We use SevenNet to calculate, with SevenNet-0, the mean nearest-neighbour distance, density and maximum zone-centre phonon frequency without LO shift of 8 crystals that contain silver. The table collects the results. The mean atomic mass does not come from the calculations. It follows from the formula.

| crystal | structure | mean nearest-neighbour distance (Å) | density (g/cm³) | mean atomic mass (u) | max. phonon at Γ, no LO shift (cm⁻¹) |
|---|---|---|---|---|---|
| BaAg2Se2 | I4/mmm | 2.9240 | 6.669 | 102 | 145 |
| Cu2AgSn | Amm2 | 2.7404 | 9.076 | 88 | 192 |
| TiAl2Ag | P4/mmm | 2.8140 | 5.245 | 52 | 278 |
| Ag6Si2B | P-62m | 2.5446 | 7.910 | 79 | 356 |
| MnAl4Ag | I4/mmm | 2.5512 | 4.398 | 45 | 380 |
| Ba2InAgO4 | P4/mmm | 2.2729 | 5.962 | 70 | 573 |
| Sc2AgGeN4 | P-6m2 | 2.0494 | 5.054 | 41 | 582 |
| NaNb2AgO6 | R3 | 2.0162 | 5.382 | 41 | 858 |

Of all entries, NaNb2AgO6 shows the highest maximum zone-centre phonon frequency without LO shift (858 cm⁻¹), while BaAg2Se2 shows the lowest maximum zone-centre phonon frequency without LO shift (145 cm⁻¹). Where the maximum zone-centre phonon frequency without LO shift is higher, the mean nearest-neighbour distance tends to be smaller. The tendency fails for TiAl2Ag against Cu2AgSn: the maximum zone-centre phonon frequency without LO shift of TiAl2Ag is higher (278 cm⁻¹ versus 192 cm⁻¹), and still its mean nearest-neighbour distance is larger (2.8140 Å versus 2.7404 Å).